For 15 crystals that contain zirconium, we worked out the band gaps. The method was HSE06, and the program was VASP 6.6.1. The table shows the values. The relaxation of the structures was done beforehand, with PBEsol. Unlike the other columns, the mean atomic mass is not calculated. It is taken from the formula.

```
crystal              band gap (eV)  mean atomic mass (u)
Zr2HfTiS8 (Pmm2)             0.000                    55
ZrHf3N4 (Cmmm)               0.000                    85
Zr2Zn2Cu3AgSe8 (C2)          1.723                    78
Sr2ZrPbO6 (Pmm2)             2.309                    57
SrZrTiSnO6 (F-43m)           3.495                    44
BaSrZrTiO6 (F-43m)           3.935                    46
Ba3ZrSn2O9 (P-3m1)           4.577                    59
ZrHfTiSiO8 (I-4)             4.868                    39
Ba2ZrHfO6 (P4/mmm)           4.874                    64
SrZrO3 (P4/mbm)              4.892                    45
MgSc2ZrO6 (P2_1/c)           5.500                    30
ZrO2 (Pca2_1)                5.598                    41
ZrHfO4 (I4_1/a)              5.970                    56
ZrSiO4 (F-43m)               6.414                    31
ZrSiO4 (I4_1/amd)            6.555                    31
```

In most cases, a higher mean atomic mass goes with a smaller band gap. There may be exceptions. ZrHfO4 does not fit the trend when compared with ZrHfTiSiO8. It has the higher mean atomic mass of the two (56 u and 39 u). However, its band gap is larger (5.970 eV and 4.868 eV).

The same happens with Ba2ZrHfO6 and Zr2HfTiS8. Ba2ZrHfO6 has a higher mean atomic mass than Zr2HfTiS8, 64 u compared with 55 u. Its band gap is larger, though: 4.874 eV compared with 0.000 eV. For mean atomic mass, Zr2HfTiS8 and ZrHfO4 are almost equal (55 u and 56 u). For band gap, they are clearly apart (0.000 eV and 5.970 eV).